Calculated formation energy and band gap for crystals of space group P-3m1 that contain fluorine

Each row is one of 8 crystals of space group P-3m1 that contain fluorine. The columns hold the formation energy and band gap. We calculated them in SIESTA with PW91.

| crystal | formation energy (eV/atom) | band gap (eV) |
|---|---|---|
| LiAg5F6 | -1.3975 | 0.00 |
| Cs3Cd2PbF9 | -2.6585 | 3.28 |
| Cs3CdPb2F9 | -2.6733 | 3.81 |
| Rb2SnF6 | -2.8430 | 4.81 |
| K5LiF6 | -2.8785 | 5.99 |
| Na5LiF6 | -2.8915 | 6.23 |
| Rb2ZrF6 | -3.7069 | 6.76 |
| Cs2ZrF6 | -3.7348 | 6.83 |

Here the band gap and the formation energy put the crystals in exactly opposite orders. Of all crystals here, Cs2ZrF6 has the largest band gap: 6.83 eV. LiAg5F6 has the smallest band gap: 0.00 eV. A word on band gaps: PW91 usually gives values below the measured ones.